The table below lists the substitution energy, change in volume per atom and distance to the site's neighbours of 15 point defects in crystals that contain niobium, all of which I calculated with MACE-MPA-0 in MACE 0.3.16.

| crystal | crystal structure | defect | substitution energy (eV) | change in volume (%) | mean distance to neighbours (Å) |
|---|---|---|---|---|---|
| Nb2CS | P6_3/mmc | O-doped, cell of 32 atoms | -1.80 | -0.195 | 2.2144 |
| TaNbAl6 | C2/m | Zn-doped, cell of 24 atoms | 0.40 | 0.025 | 2.7844 |
| Hf3TaNb2N6 | P3m1 | V-doped, cell of 48 atoms | 1.89 | -0.820 | 2.2109 |
| KNbO3 | Amm2 | Ge-doped, cell of 40 atoms | 5.49 | -2.567 | 2.0091 |
| NbAlWC | P6_3mc | Pb-doped, cell of 32 atoms | 1.53 | 1.766 | 2.9917 |
| NbB2 | P6/mmm | Ti-doped, cell of 24 atoms | -1.15 | -1.328 | 2.4413 |
| TaNbC2 | C2/m | V-doped, cell of 32 atoms | 0.19 | -1.102 | 2.1980 |
| Ti4NbRu5 | P4/m | Mo-doped, cell of 30 atoms | 2.24 | 0.154 | 2.7021 |
| NbN | NiAs type | Ti-doped, cell of 36 atoms | -1.37 | -0.753 | 2.1908 |
| Nb2AsC | P6_3/mmc | P-doped, cell of 32 atoms | -0.43 | -0.762 | 2.6568 |
| Nb3In | Pm-3n | Ge-doped, cell of 32 atoms | -1.20 | -1.225 | 2.8672 |
| Nb3B2 | P4/mbm | O-doped, cell of 30 atoms | 0.25 | 1.118 | 2.2038 |
| NbGaO4 | C2/m | S-doped, cell of 36 atoms | 4.04 | 2.671 | 2.2491 |
| Li16Nb2N8O | R-3 | S-doped, cell of 27 atoms | -0.04 | 6.485 | 2.3784 |
| Ta2NbN3 | P3 | Mo-doped, cell of 36 atoms | 1.07 | 0.074 | 2.0564 |

Knowing the change in volume per atom of a crystal in this table tells little about its distance to the site's neighbours. Ti-doped NbN and P-doped Nb2AsC have nearly the same change in volume per atom, -0.753 % and -0.762 %, but clearly different distances to the site's neighbours: 2.1908 Å and 2.6568 Å. Among the crystals that contain oxygen, 3 in all, the change in volume per atom averages 2.196 %. The remaining crystals average -0.254 %. The defects are neutral, and their energies are for atoms exchanged with the pure elements.